### Crystals of three elements: formation energy, density of states near the Fermi level, density and Fermi velocity

We calculated the formation energy, density of states near the Fermi level, density and Fermi velocity of 9 crystals of three elements with PBE, using VASP. The table shows the results.

```
crystal,structure,formation energy (eV/atom),DOS within 0.2 eV of the Fermi level (states/eV per atom),density (g/cm³),mean Fermi velocity (×10⁵ m/s)
ZrTiN2,R3m,-1.396,0.425,5.0,4.2
VMoC,P3m1,-0.358,0.496,7.5,4.5
ZrTaAl2,P4/mmm,-0.299,0.590,7.5,5.3
MgIrP2,R3m,-0.194,0.495,5.5,5.0
TiTaAl2,P2/m,-0.135,0.899,6.9,2.8
MnNi2Sb,Heusler,-0.127,0.580,8.8,4.3
GaAuTe2,R-3m,-0.125,0.527,8.7,8.3
CoNiRu2,Pmmm,0.161,1.294,10.8,3.4
TaGe2B,R3m,0.572,0.767,8.6,5.2
```

As a tendency, the density increases with the formation energy, so crystals with a higher formation energy mostly show a higher density. Compared with VMoC, MgIrP2 has a higher formation energy (−0.194 eV/atom against −0.358 eV/atom) but a lower density (5.5 g/cm³ against 7.5 g/cm³), which runs against the trend. The formation energy ranges from −1.396 eV/atom for ZrTiN2 to 0.572 eV/atom for TaGe2B.